Minimum direct gaps across crystals of two elements

Calculations with WC in Elk 10.4.9 gave the minimum direct gaps listed here. The table holds 14 crystals of two elements. The crystal structures were relaxed beforehand with PBE. Mean atomic mass comes from the formula alone. No calculation is needed.

```
crystal    structure  minimum direct gap (eV)  mean atomic mass (u)
CdTe     zinc blende                    0.479                 120.0
Si3Ge            R3m                    0.978                  39.2
HfO2        P4_2/nmc                    4.636                  70.2
Si3Ge           P3m1                    0.532                  39.2
WO3        ReO3 type                    1.597                  58.0
WO3           P6/mmm                    1.332                  58.0
Si7Sn          I-42m                    0.547                  39.4
Y2Cl3           C2/m                    0.726                  56.8
CrSi2         P6_222                    0.505                  36.1
AlAs     zinc blende                    1.648                  51.0
BeTe        wurtzite                    2.686                  68.3
AlP         wurtzite                    2.265                  29.0
ZrO2          rutile                    3.493                  41.1
RbAu       CsCl type                    1.824                 141.2
```

The minimum direct gap ranges from 0.479 eV for CdTe to 4.636 eV for HfO2. Sorting by minimum direct gap gives no clear order in mean atomic mass. The two look unrelated in this set. Split the table in two. The 4 crystals that contain oxygen have a mean minimum direct gap of 2.764 eV. The rest have a mean of 1.219 eV.